**Calculated band gaps for crystals of space group Ima2**

We calculated the band gaps of 10 crystals of space group Ima2 with HSE06 in VASP 6.6.1. The table gives the values. Structural relaxation had been carried out earlier with r2SCAN, and the relaxed structures were used as given. Unlike the other columns, the mean atomic mass did not come from the calculations. It followed directly from the formula.

| crystal | mean atomic mass (u) | band gap (eV) |
|---|---|---|
| In2TeS | 97.3 | 0.4 |
| In2AsP | 83.9 | 0.9 |
| AlIn3SbAsP2 | 78.8 | 0.9 |
| GaInTeSe | 97.8 | 0.9 |
| Tl2SeS | 129.9 | 1.0 |
| Ba2In2O5 | 64.9 | 2.2 |
| Sr2In2O5 | 53.9 | 2.3 |
| In2Pb2O5 | 80.4 | 2.4 |
| Mg2SeS | 39.9 | 3.8 |
| TeSeO4 | 45.1 | 4.1 |

The largest band gap in the table was found for TeSeO4 (4.1 eV), the smallest band gap for In2TeS (0.4 eV). A higher mean atomic mass tended to go with a smaller band gap in this set.

Tl2SeS did not follow this tendency. Its mean atomic mass was higher than that of In2TeS (129.9 u against 97.3 u), yet its band gap was larger, at 1.0 eV against 0.4 eV. Among the crystals in the table, 7 contain indium. Their mean band gap came to 1.4 eV, while the remaining crystals averaged 3.0 eV.